Calculated band gap and ionisation energy for films that contain aluminium

The table below lists the band gap and ionisation energy of 10 films that contain aluminium, calculated with PBE+D3(BJ) in SIESTA 5.4.2. Structural relaxation was done beforehand, with PBEsol.

```
crystal             crystal structure                    film  band gap (eV)  ionisation energy (eV)
AlP(10-10)                   wurtzite                  16.7 Å           1.81                    5.56
Al5Sb4As(11-20)                   R3m                   8.6 Å           0.77                    4.77
Al2GaAs3(100)                   I-4m2                   4.0 Å           1.84                    5.35
AlIn2Sb3(100)                   I-4m2                   4.5 Å           1.17                    4.70
Al4AsP3(010)                       Cm                   9.8 Å           0.90                    5.42
Al2GaIn2As5(11-20)                R3m                   6.2 Å           0.39                    5.05
Al5As2P3(100)                    Imm2                   3.9 Å           2.17                    5.75
LiAlO2(11-20)                    R-3m                   5.6 Å           3.55                    5.94
Al2GaSb3(11-20)                     –  9 Å, Sb at the surface           0.70                    4.60
AlGa2As3(100)                    Imm2                   6.0 Å           0.26                    5.05
```

The largest band gap here is that of LiAlO2(11-20), 3.55 eV, and the smallest is found for AlGa2As3(100), 0.26 eV. The band gap and the ionisation energy broadly move together. A crystal with a larger band gap will usually have a higher ionisation energy, though not always. Compare AlIn2Sb3(100) with Al2GaIn2As5(11-20): AlIn2Sb3(100) has the larger band gap (1.17 eV against 0.39 eV) but the lower ionisation energy (4.70 eV against 5.05 eV). The same is true of Al2GaSb3(11-20) and AlGa2As3(100). With a band gap of 0.70 eV, Al2GaSb3(11-20) sits above AlGa2As3(100) at 0.26 eV, yet the ionisation energy of Al2GaSb3(11-20) (4.60 eV) is lower than that of AlGa2As3(100) (5.05 eV). Of the crystals in the table, 4 contain gallium. Their mean band gap is 0.80 eV, whereas that of the rest is 1.73 eV.